Maximum atomic spin moments for a set of crystals that contain oxygen

Calculations with vdW-DF-cx in SIESTA supply the maximum atomic spin moments of 19 crystals that contain oxygen, and these values make up the table below. The geometries were not optimized anew: they had been relaxed beforehand with r2SCAN. The mean atomic mass in the table is not a result of the calculations. It follows directly from the chemical formula.

\begin{tabular}{lrrr}
\hline
crystal & structure & mean atomic mass (u) & max. spin moment of an atom (μB) \\
\hline
Sr2VO4 & I4/mmm & 41 & 0.74 \\
ScFeAu2O4 & C2/m & 70 & 3.84 \\
HfTi2TaO8 & Pmmm & 49 & 0.29 \\
Sr2NiWO6 & Fm-3m & 51 & 1.59 \\
V2CoO4 & spinel & 32 & 2.36 \\
AlFeBi2O6 & R3 & 60 & 3.94 \\
Ni4WMo3O16 & C2 & 40 & 1.49 \\
Ga2CoO4 & spinel & 37 & 2.60 \\
Sr2CoWO6 & Fm-3m & 51 & 2.59 \\
Fe2CoO4 & spinel & 34 & 3.00 \\
Mg4NiO5 & C2/m & 24 & 1.54 \\
Al2CoO4 & spinel & 25 & 2.59 \\
Sr3Cu2PbO6 & C2 & 58 & 0.00 \\
TaVO4 & I-4m2 & 49 & 1.78 \\
NbVO4 & I-4m2 & 35 & 1.67 \\
La2TiFeO6 & Fm-3m & 48 & 3.53 \\
TaNbV2O8 & C222 & 42 & 1.73 \\
FeRuBi2O6 & R3 & 67 & 3.70 \\
La2NiO4 & I4/mmm & 57 & 0.66 \\
\hline
\end{tabular}

The maximum atomic spin moment is largest for AlFeBi2O6, which reaches 3.94 μB, and smallest for Sr3Cu2PbO6, which has 0.00 μB. No clear tendency links the maximum atomic spin moment with the mean atomic mass in this set of crystals. The 5 crystals that contain iron have a mean maximum atomic spin moment of 3.60 μB, the others one of 1.54 μB.

These calculations say nothing about whether all of the crystals can be made. Some are purely hypothetical and exist only on paper.